Current results on maximum atomic spin moment and defect formation energy for point defects in crystals that contain silicon

In this round I calculated maximum atomic spin moment and defect formation energy for 9 point defects in crystals that contain silicon using Quantum ESPRESSO 7.5 with PBE, and I list the values here.

| crystal | crystal structure | defect | max. spin moment of an atom (μB) | defect formation energy (eV) |
|---|---|---|---|---|
| SiSn3O8 | C2/m | Sn vacancy (site 1 of 2), cell of 35 atoms | 0.544 | 9.914 |
| VSi3C4 | P3m1 | C vacancy (site 2 of 4), cell of 31 atoms | 1.019 | 2.161 |
| CoCu2SiS4 | I-42m | Si-on-Cu antisite, cell of 32 atoms | 1.785 | 1.537 |
| Ni6SiGe | P4/mmm | Si vacancy, cell of 31 atoms | 0.235 | 3.594 |
| Si6GeC5 | P31m | H interstitial, cell of 37 atoms | 0.189 | 2.126 |
| TiSiO4 | Pnc2 | Ti vacancy, cell of 23 atoms | 0.560 | 14.063 |
| Y2SiGeO7 | Cm | Y vacancy, cell of 32 atoms | 0.425 | 14.299 |
| SiC | I-4m2 | Si vacancy, +1% biaxial strain in the (001) plane, cell of 31 atoms | 0.239 | 7.573 |
| V6SiGe | Pm-3 | Si-on-Ge antisite, cell of 32 atoms | 0.057 | -0.537 |

In this table, the defect formation energy and the maximum atomic spin moment show no clear connection. Although the C vacancy in VSi3C4 (2.161 eV) and the H interstitial in Si6GeC5 (2.126 eV) are nearly equal in defect formation energy, they differ clearly in maximum atomic spin moment, with 1.019 μB and 0.189 μB respectively. Averaged over the 4 crystals that contain germanium, the maximum atomic spin moment is 0.227 μB. For the rest it is 0.829 μB.